In the table below, 11 point defects in crystals that contain germanium are listed together with their change in volume per atom and distance to the site's neighbours, which were calculated with r2SCAN using the unnamed plane-wave code.

```
crystal     crystal structure                                                              defect  change in volume (%)  mean distance to neighbours (Å)
Ca3GeS                   Pnma                                                               25% N                 -4.83                            2.465
GeTe                      R3m                                          Ru-doped, cell of 32 atoms                 -3.08                            2.769
GeSn2Te4                  P-1                                          Al-doped, cell of 35 atoms                 -0.60                            2.891
Cr3Ge2                  P-6m2                                          Ga-doped, cell of 30 atoms                  0.03                            2.353
Ge2Sn                    P3m1                                           P-doped, cell of 24 atoms                  0.06                            2.557
Si2Ge2SnC                P3m1  As-doped, −2% biaxial strain in the (0001) plane, cell of 24 atoms                  0.40                            2.366
Ge                    diamond                                          Mg-doped, cell of 54 atoms                  0.83                            2.537
Si11Ge3                    Cm                                          Bi-doped, cell of 28 atoms                  2.12                            2.673
MgCu2GeTe4              I-42m                                          Pb-doped, cell of 40 atoms                  3.91                            3.094
SiGe2Sn                    Pm                                                            16.7% Sb                  4.62                            2.798
CaGe2O5                   P-1                                                              10% Se                  9.12                            2.380
```

In this set of crystals, the distance to the site's neighbours shows no clear dependence on the change in volume per atom.